Calculated values of band gaps for 12 crystals that contain phosphorus follow. Method: PBE, program: Quantum ESPRESSO. Before the calculations, each structure was relaxed using r2SCAN. The column of mean atomic mass was taken from the formulas, not computed.

| crystal | band gap (eV) | mean atomic mass (u) |
|---|---|---|
| TiOsP (P-62m) | 0.00 | 90 |
| NbP (P6_3/mmc) | 0.00 | 62 |
| AlIn2P3 (Imm2) | 1.29 | 58 |
| AlInP2 (Pmn2_1) | 1.51 | 51 |
| CaCuP (P6_3/mmc) | 0.00 | 45 |
| Ta2AsPO10 (C2) | 3.75 | 45 |
| TaPO5 (C2/c) | 3.74 | 42 |
| AgPO3 (R-3c) | 0.00 | 37 |
| InB2PN2 (P3m1) | 0.00 | 33 |
| Na3P (P6_3/mmc) | 0.49 | 25 |
| VPO5 (C2/c) | 1.31 | 23 |
| AlB2PN2 (P3m1) | 0.83 | 18 |

The band gap and the mean atomic mass do not follow each other in any clear way here. With band gaps of 1.29 eV and 1.31 eV, AlIn2P3 and VPO5 are almost equal in band gap, while their mean atomic masses of 58 u and 23 u differ clearly.